# Calculated substitution energy and change in volume per atom of gallium-doped crystals that contain silicon

We begin with a table of 11 gallium-doped crystals that contain silicon and their substitution energy and change in volume per atom. The values come from calculations with PBE, carried out in VASP.

| crystal | crystal structure | defect | substitution energy (eV) | change in volume (%) |
|---|---|---|---|---|
| CoIr2Si6 | P-3m1 | Ga-doped, cell of 36 atoms | 0.3 | 0.10 |
| Mo3Si | Fm-3m | Ga-doped, cell of 32 atoms | 0.7 | 0.58 |
| Cr3Si | Pm-3n | Ga-doped, cell of 32 atoms | 1.2 | 0.65 |
| Ni3Si | Cu3Au type | Ga-doped, cell of 32 atoms | 0.7 | 0.82 |
| TiTaSi4 | Amm2 | Ga-doped, cell of 30 atoms | −0.1 | 0.32 |
| SrAl2Si2 | P-3m1 | Ga-doped, cell of 30 atoms | 0.2 | 0.00 |
| Nb4FeSi | P4/mcc | Ga-doped, cell of 24 atoms | 1.0 | 0.69 |
| ZrSi2Ge3N8 | Imm2 | Ga-doped, cell of 28 atoms | 0.9 | 0.50 |
| ZrHfSi2O8 | I-4m2 | Ga-doped, cell of 36 atoms | 5.8 | 2.02 |
| Si5Pb | P3m1 | Ga-doped, cell of 24 atoms | −1.4 | −2.84 |
| MoSi2 | I4/mmm | Ga-doped, cell of 27 atoms | 0.7 | 0.75 |

- The change in volume per atom of Ga-doped ZrHfSi2O8, 2.02 %, is the largest in the table, while that of Ga-doped Si5Pb, −2.84 %, is the smallest.
- There is a tendency in the table for the change in volume per atom to be larger where the substitution energy is higher.
- An exception is Ga-doped Cr3Si. Its substitution energy (1.2 eV) is higher than that of Ga-doped Ni3Si (0.7 eV), while its change in volume per atom (0.65 %) is smaller than that of Ga-doped Ni3Si (0.82 %).

These energies describe neutral defects, where any added or removed atoms are exchanged with the pure elements.